In this exercise we look at 13 films with (110) faces that contain nitrogen. Their work function, band gap and mean nearest-neighbour distance were calculated with r2SCAN, using VASP, and are listed in the table.

```
crystal	crystal structure	film	work function (eV)	band gap (eV)	mean nearest-neighbour distance (Å)
ZrTiN2(110)	P4/mmm	6.6 Å	2.294	0.000	2.151
ZrHf2CN2(110)	I4mm	4.5 Å	2.506	0.000	2.199
ZrTiCN(110)	P4/mmm	4.5 Å	2.692	0.000	2.126
NbN(110)	I4_1md	4.1 Å	2.762	0.000	2.082
ZrAlMoN3(110)	I4mm	4.3 Å	2.943	0.000	2.033
Ga3In2N5(110)	–	8 Å, In at the surface	3.882	0.000	2.085
HfTiCN(110)	P4/mmm	11.0 Å	2.944	0.000	2.136
SrCaN(110)	P2/m	6.3 Å	2.375	0.000	2.372
TiMoN(110)	I4_1md	5.9 Å	3.491	0.000	1.976
MgTaN2(110)	P4/mmm	4.4 Å	2.264	0.000	2.098
GaN(110)	–	8 Å, Ga at the surface	4.794	0.000	2.034
TiVCN(110)	P4/mmm	4.1 Å	3.204	0.000	2.001
Nb2Cr2CN(110)	P4mm	6.4 Å	3.994	0.000	2.036
```

At the top of the range of mean nearest-neighbour distance is SrCaN(110) with 2.372 Å. At the bottom is TiMoN(110) with 1.976 Å. In most cases, a crystal with a larger work function has a smaller mean nearest-neighbour distance. Against this tendency, Ga3In2N5(110) has a larger work function than ZrAlMoN3(110) (3.882 eV against 2.943 eV) and still a larger mean nearest-neighbour distance (2.085 Å against 2.033 Å).